Calculated values for crystals that contain nitrogen, density and formation energy

For 9 crystals that contain nitrogen we calculated the density and formation energy with PBEsol, using Quantum ESPRESSO. The results are collected in the table below. The mean atomic mass follows from the formula, so it does not depend on the method used.

| crystal | structure | mean atomic mass (u) | density (g/cm³) | formation energy (eV/atom) |
|---|---|---|---|---|
| MgAuN | half-Heusler | 78.43 | 9.4 | 0.2997 |
| TaMoN2 | P4/mmm | 76.23 | 12.4 | -0.7037 |
| Sr3CrN3 | P6_3/m | 50.98 | 4.5 | -0.9589 |
| Ta3CN2 | Amm2 | 97.15 | 14.1 | -1.0435 |
| YSc3GaN5 | Cmcm | 36.35 | 5.2 | -1.5733 |
| Sc3GaN4 | Pmmm | 32.58 | 5.0 | -1.5793 |
| Zr2HfNb2N5 | Immm | 61.68 | 9.2 | -1.6634 |
| ZrTi2NbN4 | P2/m | 41.99 | 6.8 | -1.7537 |
| Ti7NbN8 | C2/m | 33.75 | 5.9 | -1.8671 |

The table shows a positive tendency between formation energy and mean atomic mass. A higher formation energy mostly comes with a higher mean atomic mass. TaMoN2 and Ta3CN2 go against this tendency. The formation energy of TaMoN2 (-0.7037 eV/atom) is higher than that of Ta3CN2 (-1.0435 eV/atom), yet its mean atomic mass (76.23 u) is lower than the mean atomic mass of Ta3CN2 (97.15 u).

The 3 crystals that contain niobium have a mean formation energy of -1.7614 eV/atom. The others average -0.9265 eV/atom. The formation energy spans a range from -1.8671 eV/atom for Ti7NbN8 up to 0.2997 eV/atom for MgAuN.

Whether all of these crystals can be made is not something these calculations show, and a few exist only on paper.